Calculated ionisation energy, electron affinity and band gap of 14 films with (010) faces. Method HSEsol, program VASP 6.6.1. Prior structure relaxation: PBE.

| crystal | crystal structure | film | ionisation energy (eV) | electron affinity (eV) | band gap (eV) |
|---|---|---|---|---|---|
| AgBiS(010) | Pnma | 6.6 Å | 5.300 | 4.2 | 1.073 |
| Sb2Te2Se(010) | Cm | 8.4 Å | 5.380 | 4.0 | 1.392 |
| ScAlGaN3(010) | Imm2 | 8.8 Å | 5.191 | 2.0 | 3.157 |
| CsPbI3(010) | Pnma | 9.8 Å | 6.407 | 2.9 | 3.498 |
| HfTiO4(010) | P2_1/m | 5.5 Å | 8.499 | 3.2 | 5.271 |
| YIn2N3(010) | Immm | 9.7 Å | 4.662 | 3.5 | 1.181 |
| Al3InSb2P2(010) | Cm | 4.2 Å | 5.896 | 3.5 | 2.370 |
| YScInN3(010) | – | 7 Å, Y at the surface | 4.553 | 2.3 | 2.244 |
| SiGe(010) | Cm | 4.0 Å, H-capped | 5.536 | 2.8 | 2.767 |
| SiO2(010) | Pna2_1 | 14.2 Å | 9.355 | 4.0 | 5.354 |
| GeSnSb2Te5(010) | Cm | 6.2 Å | 4.860 | 3.9 | 0.932 |
| BiSeI(010) | Pnma | 6.3 Å | 6.127 | 4.0 | 2.098 |
| SiGeO4(010) | Cmmm | 9.3 Å | 8.850 | 5.4 | 3.471 |
| TiO2(010) | Pbca | 13.9 Å | 8.864 | 5.2 | 3.659 |

Of all entries, SiO2(010) has the largest band gap and GeSnSb2Te5(010) the smallest band gap, with 5.354 eV and 0.932 eV. On the whole, the larger the band gap, the higher the ionisation energy. ScAlGaN3(010) and BiSeI(010) go against this. ScAlGaN3(010) has the larger band gap (3.157 eV against 2.098 eV) but a lower ionisation energy (5.191 eV against 6.127 eV). Crystals that contain oxygen (4 of them) average 4.439 eV in band gap, against 2.071 eV for the others. CsPbI3(010) and SiGeO4(010) have nearly the same band gap (3.498 eV, 3.471 eV) but clearly different ionisation energy (6.407 eV, 8.850 eV).